Table of band gaps for crystals of the CdI2 type

For 6 crystals of the CdI2 type, we calculated the band gaps with LDA, using Elk, and collect the results in the following table. Before these calculations, the structures were relaxed with a different method, PBE+D3(BJ). The column with the mean atomic mass contains no calculated values. These follow from the formula of each crystal.

| crystal | mean atomic mass (u) | band gap (eV) |
|---|---|---|
| HfS2 | 80.9 | 0.688 |
| TaSe2 | 113.0 | 0.000 |
| HfSe2 | 112.1 | 0.147 |
| TiS2 | 37.3 | 0.000 |
| ZrS2 | 51.8 | 0.531 |
| TiTe2 | 101.0 | 0.000 |

The series TiS2 0.000 eV, ZrS2 0.531 eV, HfS2 0.688 eV differs in a single element, taken from successive rows of one group, and the band gap grows steadily along it. We find no clear connection between the mean atomic mass and the band gap for these crystals.

Calculated with LDA, band gaps usually come out smaller than in measurement.